Crystals of space group Pm-3m: bulk modulus, Drude plasma energy and maximum zone-centre phonon frequency without LO shift

Below are 7 crystals of space group Pm-3m. For each, the table gives bulk modulus, Drude plasma energy and maximum zone-centre phonon frequency without LO shift, calculated with PBEsol in the unnamed code.

| crystal | bulk modulus (GPa) | Drude plasma energy (eV) | max. phonon at Γ, no LO shift (cm⁻¹) |
|---|---|---|---|
| Y4O | 66 | 3.8 | 273.11 |
| Ca3ZnO | 51 | 3.7 | 276.91 |
| La4O | 53 | 5.0 | 284.79 |
| YSc3N | 83 | 4.1 | 299.89 |
| Sc4O | 84 | 3.8 | 340.86 |
| Lu3MgO | 82 | 3.4 | 379.28 |
| Ta3AlC | 220 | 4.1 | 713.82 |

Crystals with a higher bulk modulus mostly have a higher maximum zone-centre phonon frequency without LO shift as well. The trend is not strict. Take Y4O and Ca3ZnO. Y4O has the higher bulk modulus, 66 GPa against 51 GPa. But its maximum zone-centre phonon frequency without LO shift is lower, 273.11 cm⁻¹ against 276.91 cm⁻¹. Replace one element by the next one down its group: Sc4O 340.86 cm⁻¹, Y4O 273.11 cm⁻¹, La4O 284.79 cm⁻¹. The maximum zone-centre phonon frequency without LO shift follows no single direction.